Calculated values of the maximum shift of a host atom and maximum atomic spin moment are reported here for 6 point defects in crystals that contain mercury. All calculations were carried out in the unnamed code at the PBE level.

```
crystal,crystal structure,defect,max. shift of a host atom (Å),max. spin moment of an atom (μB)
MnHg,CsCl type,"Hg-on-Mn antisite, cell of 32 atoms",0.08,3.87
FeHgPt2,P4/mmm,"Hg vacancy, cell of 31 atoms",0.32,3.17
MnHgO3,cubic perovskite,"Hg-on-Mn antisite, cell of 40 atoms",0.15,2.38
Hg2TeS,P-4m2,"Te-on-Hg antisite, −0.5% biaxial strain in the (001) plane, cell of 32 atoms",0.39,0.43
Mg2ZnHgO4,Amm2,"Zn vacancy, cell of 31 atoms",1.11,0.29
AlInHgSe2S2,C2,"In vacancy, cell of 34 atoms",1.03,0.26
```

Crystals with a larger maximum atomic spin moment tend to have a smaller maximum shift of a host atom. This tendency is not followed by the Hg vacancy in FeHgPt2 and the Hg-on-Mn antisite in MnHgO3. Although the Hg vacancy in FeHgPt2 has the larger maximum atomic spin moment (3.17 μB, compared with 2.38 μB for the Hg-on-Mn antisite in MnHgO3), its maximum shift of a host atom of 0.32 Å is larger than the 0.15 Å of the Hg-on-Mn antisite in MnHgO3. For the Hg-on-Mn antisite in MnHg a maximum atomic spin moment of 3.87 μB was obtained, the largest in the set, and for the In vacancy in AlInHgSe2S2 one of 0.26 μB, the smallest.